This table gives calculated change in volume per atom, maximum gap near the Fermi level and distance to the site's neighbours for 17 aluminium-doped crystals that contain germanium. All values come from r2SCAN calculations that we run in VASP.

\begin{tabular}{lrrrrr}
\hline
crystal & crystal structure & defect & change in volume (\%) & max. gap near the Fermi level (eV) & mean distance to neighbours (Å) \\
\hline
Ru4Si3Ge & R3 & Al-doped, cell of 32 atoms & -0.302 & 0.24 & 2.7216 \\
GeSnN2 & Ima2 & Al-doped, cell of 32 atoms & -0.649 & 0.25 & 1.9224 \\
Si7Ge4Sn & Cm & Al-doped, cell of 36 atoms & 0.374 & 0.30 & 2.4293 \\
SiGe5 & C2/m & Al-doped, cell of 24 atoms & 0.443 & 0.32 & 2.4483 \\
Mg2Ge & antifluorite & Al-doped, cell of 48 atoms & -0.676 & 0.42 & 2.6574 \\
Si7Ge & R3m & Al-doped, cell of 32 atoms & 0.485 & 0.45 & 2.4199 \\
Si3Ge5 & P3m1 & Al-doped, cell of 32 atoms & 0.336 & 0.47 & 2.4297 \\
Si5Ge6Sn & Pm & Al-doped, cell of 24 atoms & 0.818 & 0.48 & 2.4510 \\
Si13Ge3 & Cm & Al-doped, cell of 32 atoms & 0.776 & 0.50 & 2.4331 \\
Si3Ge & P3m1 & Al-doped, cell of 36 atoms & 0.648 & 0.56 & 2.4352 \\
SiGe2Sn3N8 & Imm2 & Al-doped, cell of 28 atoms & -0.372 & 1.56 & 2.0605 \\
HfGe5N8 & I-4 & Al-doped, cell of 28 atoms & 0.167 & 2.22 & 1.9087 \\
HfGeSn2O8 & Immm & Al-doped, cell of 24 atoms & -2.874 & 2.50 & 1.9574 \\
SiGe2SnO8 & C2/m & Al-doped, cell of 48 atoms & -1.748 & 3.01 & 1.9103 \\
Si3Ge3N8 & C2 & Al-doped, cell of 28 atoms & 1.577 & 3.28 & 1.8535 \\
SiGeN2O & Cm & Al-doped, cell of 35 atoms & 1.897 & 4.05 & 1.8089 \\
ZrHfGe2O8 & I-4 & Al-doped, cell of 24 atoms & -0.166 & 4.62 & 1.7947 \\
\hline
\end{tabular}

The change in volume per atom ranges from −2.874 % for Al-doped HfGeSn2O8 up to 1.897 % for Al-doped SiGeN2O. In this table, the change in volume per atom and the maximum gap near the Fermi level show no clear relation. If we split the table, the 12 crystals that contain silicon reach a mean change in volume per atom of 0.411 %, and the rest reach −0.840 %.